We calculated the lattice parameter b, lattice parameter c and density of states near the Fermi level of 8 crystals of space group Cmmm that contain selenium with PBE, using SIESTA 5.4.2. The results are collected in the table.

\begin{tabular}{lrrr}
\hline
crystal & b (Å) & c (Å) & DOS within 0.2 eV of the Fermi level (states/eV per atom) \\
\hline
BiSbSe2O2 & 11.011 & 3.29 & 0.50 \\
TaBiSe4 & 9.543 & 3.88 & 0.24 \\
TaInSe4 & 9.434 & 3.84 & 0.22 \\
TaSbSe4 & 9.411 & 3.84 & 0.28 \\
GePbSe4 & 9.318 & 4.16 & 0.92 \\
VSeO & 9.115 & 3.01 & 0.56 \\
HfSiSe4 & 8.936 & 3.74 & 0.19 \\
TiGeSe4 & 8.841 & 3.86 & 0.51 \\
\hline
\end{tabular}

GePbSe4 came out with the highest density of states near the Fermi level, 0.92 states/eV per atom, while HfSiSe4 had the lowest density of states near the Fermi level, 0.19 states/eV per atom. We found no clear connection between the lattice parameter b and the density of states near the Fermi level of these crystals. For the 3 crystals that contain tantalum, the mean density of states near the Fermi level came to 0.25 states/eV per atom, compared with 0.54 states/eV per atom for the others.